**Computed formation energy and lattice parameter c for a set of crystals of space group I-42m that contain selenium**

Each of the 11 crystals of space group I-42m that contain selenium in this table has its formation energy and lattice parameter c from an LDA calculation run in SIESTA 5.4.2.

<table>
<tr><th>crystal</th><th>formation energy (eV/atom)</th><th>c (Å)</th></tr>
<tr><td>AgAu2PSe4</td><td>0.164</td><td>11.12</td></tr>
<tr><td>Cu2AgPSe4</td><td>-0.020</td><td>10.36</td></tr>
<tr><td>Cu3SbSe4</td><td>-0.036</td><td>11.21</td></tr>
<tr><td>Pd4Se3O</td><td>-0.240</td><td>13.18</td></tr>
<tr><td>TiAg4Se4</td><td>-0.259</td><td>11.28</td></tr>
<tr><td>Pd4SeO3</td><td>-0.500</td><td>11.53</td></tr>
<tr><td>Li2AgPSe4</td><td>-0.520</td><td>10.49</td></tr>
<tr><td>Cd4TeSeS2</td><td>-0.531</td><td>11.98</td></tr>
<tr><td>AlCd2AgSe4</td><td>-0.538</td><td>11.49</td></tr>
<tr><td>Zn2AlAgSe4</td><td>-0.559</td><td>11.16</td></tr>
<tr><td>Cs2RbTaSe8</td><td>-0.773</td><td>9.70</td></tr>
</table>

Knowing the formation energy of a crystal here says little about its lattice parameter c. Splitting the table helps: the 3 entries that contain phosphorus average 10.66 Å in lattice parameter c, the remaining ones 11.44 Å. No other crystal in the table reaches the lattice parameter c of Pd4Se3O, 13.18 Å, and none falls below that of Cs2RbTaSe8, 9.70 Å.